Using the unnamed code and PBE, I worked out the work function and density of states near the Fermi level of 10 films that contain lanthanum. The results are gathered in the table.

| crystal | crystal structure | film | work function (eV) | DOS within 0.2 eV of the Fermi level (states/eV per atom) |
|---|---|---|---|---|
| La4BiSb(100) | I4mm | 4.7 Å | 2.76 | 2.1 |
| La2Sn(10-10) | P6_3/mmc | 4.9 Å | 3.11 | 1.7 |
| La3Ce2C10(110) | – | 14 Å, Ce at the surface | 2.59 | 1.1 |
| LaMg(110) | CsCl type | 8.4 Å | 3.23 | 1.1 |
| La2AlGa3Ni2(100) | Cmmm | 10.6 Å | 3.81 | 1.0 |
| LaNiSi(100) | I4_1md | 6.3 Å | 3.46 | 0.8 |
| LaMn2Si2(101) | I4/mmm | 7.5 Å | 4.35 | 0.8 |
| LaIrGe3(100) | I4mm | 8.9 Å | 4.10 | 0.5 |
| LaGeSn(100) | I-4m2 | 8.7 Å | 3.07 | 0.4 |
| LaC2(110) | I4/mmm | 14.0 Å | 2.40 | 0.3 |

If I sort the table by work function, LaMn2Si2(101) comes out on top at 4.35 eV and LaC2(110) at the bottom at 2.40 eV. Here the density of states near the Fermi level and the work function appear to go their own ways.